# Calculated substitution energy, distance to the site's neighbours, density of states near the Fermi level and change in volume per atom for point defects in crystals that contain carbon

The following data cover 7 point defects in crystals that contain carbon. For each, the table gives the substitution energy, distance to the site's neighbours, density of states near the Fermi level and change in volume per atom, calculated with PBEsol in VASP.

| crystal | crystal structure | defect | substitution energy (eV) | mean distance to neighbours (Å) | DOS within 0.4 eV of the Fermi level (states/eV per atom) | change in volume (%) |
|---|---|---|---|---|---|---|
| Ge2PbC3 | P3m1 | B-doped, cell of 24 atoms | 0.24 | 1.782 | 0.1 | -4.479 |
| Hf2Nb2CN3 | Pm | Ta-doped, cell of 32 atoms | 0.09 | 2.212 | 0.3 | -0.098 |
| TaNbCN | Amm2 | Zr-doped, cell of 24 atoms | -1.30 | 2.242 | 0.4 | 0.939 |
| Nb2VCN2 | P-6m2 | Mo-doped, cell of 24 atoms | 0.57 | 2.129 | 0.3 | 1.034 |
| WSiC2 | P3m1 | In-doped, cell of 32 atoms | 1.66 | 2.224 | 0.3 | 1.887 |
| Nb2C | Pnma | P-doped, cell of 24 atoms | 0.92 | 2.339 | 0.5 | 3.055 |
| SrHfB2C2 | P-3m1 | P-doped, cell of 24 atoms | 0.73 | 1.905 | 0.2 | 4.820 |

Broadly, the change in volume per atom follows the substitution energy: a higher substitution energy mostly goes with a larger change in volume per atom. B-doped Ge2PbC3 and Zr-doped TaNbCN show an exception. The substitution energy is higher for B-doped Ge2PbC3 (0.24 eV, against -1.30 eV for Zr-doped TaNbCN), yet the change in volume per atom of B-doped Ge2PbC3 is smaller: -4.479 % against 0.939 %. Among these crystals the substitution energy is highest for In-doped WSiC2 and lowest for Zr-doped TaNbCN, with values of 1.66 eV and -1.30 eV. The defects are treated as neutral, and the pure elements serve as the source and sink of the exchanged atoms.